### Calculated volume per atom and elastic constant C12 of crystals that contain aluminium

Included here are 18 crystals that contain aluminium, each with its volume per atom and elastic constant C12. The calculations were carried out in UPET at the PET-OMat-S level.

```
crystal	structure	volume per atom (Å³)	C12 (GPa)
LiAlGe	P4/nmm	18.42	26.3
Ba2AlPSe6	P4/mmm	26.03	31.6
Al2Ga3Sb2P3	R3m	24.38	34.0
Al3Ga3SbP5	P3m1	22.23	46.3
NbAl10Co	R-3	15.51	57.7
Al4InP4N	R3m	19.69	74.6
Zn3Al5Au4	P-42m	18.76	84.6
Al2Ga2PN3	P3m1	13.09	85.6
Zr4AlN3	P6_3/mmc	14.34	103.6
Y2Sc4AlN7	R3m	11.98	112.2
TiAl2Co4W	P4/mmm	12.69	115.6
AlRhRuMo	P4mm	14.16	116.0
La3MnAl2O9	P4/mmm	11.44	116.8
Al6Cu3PtRu2	P4/mmm	13.64	119.7
ScAl2GaN4	P-42m	11.91	128.5
AlGa2BN4	P-42m	9.83	139.3
Al3NiPtIr	P4mm	13.51	142.2
ZnAl3Pd12	P4/mmm	14.89	147.3
```

The values of elastic constant C12 span from 26.3 GPa (LiAlGe) up to 147.3 GPa (ZnAl3Pd12). On the whole, elastic constant C12 and volume per atom move in opposite directions: where the elastic constant C12 is higher, the volume per atom tends to be smaller. One counter-example is ZnAl3Pd12, whose elastic constant C12 of 147.3 GPa is higher than the 112.2 GPa of Y2Sc4AlN7. Even so, its volume per atom is larger, at 14.89 Å³ compared with 11.98 Å³. Likewise, Al3NiPtIr has a higher elastic constant C12 than La3MnAl2O9 (142.2 GPa versus 116.8 GPa), whilst its volume per atom is larger (13.51 Å³ versus 11.44 Å³). The 5 crystals that contain phosphorus have a mean elastic constant C12 of 54.4 GPa. For the remaining entries the mean is 108.4 GPa.